The table below lists maximum gap near the Fermi level and change in volume per atom for 13 point defects in crystals that contain silicon. All values were calculated with PBEsol in GPAW.

| crystal | crystal structure | defect | max. gap near the Fermi level (eV) | change in volume (%) |
|---|---|---|---|---|
| SiGe2 | I-4m2 | 25% Sb | 0.350 | 8.993 |
| SiSnC2 | P3m1 | Sb-doped, cell of 36 atoms | 0.786 | -0.379 |
| Si5Sn | Imm2 | Sb-doped, cell of 30 atoms | 0.229 | -0.321 |
| SiGe | I-4m2 | C-doped, −0.8% biaxial strain in the (001) plane, cell of 30 atoms | 0.362 | -2.702 |
| Si5Ge2 | R3m | As-doped, cell of 42 atoms | 0.251 | 0.167 |
| Si5SnC6 | Cm | Sb-doped, cell of 24 atoms | 0.884 | 3.353 |
| Si5PbC6 | P3m1 | Ga-doped, cell of 36 atoms | 1.066 | 0.798 |
| Si3GeO8 | C2 | Ag-doped, cell of 24 atoms | 1.961 | 1.601 |
| Si5Ge3 | Pm | B-doped, cell of 32 atoms | 0.242 | -2.970 |
| SiC | R3m | Bi-doped, +2% biaxial strain in the (111) plane, cell of 32 atoms | 1.271 | 1.263 |
| ZrHfSi2O8 | I-4m2 | Al-doped, cell of 36 atoms | 4.617 | 1.102 |
| SiO2 | P3_221 | 11.1% B | 5.463 | -3.961 |
| Si9Ge7 | Pm | Al-doped, cell of 32 atoms | 0.245 | 0.757 |

There is no clear trend between the maximum gap near the Fermi level and the change in volume per atom here.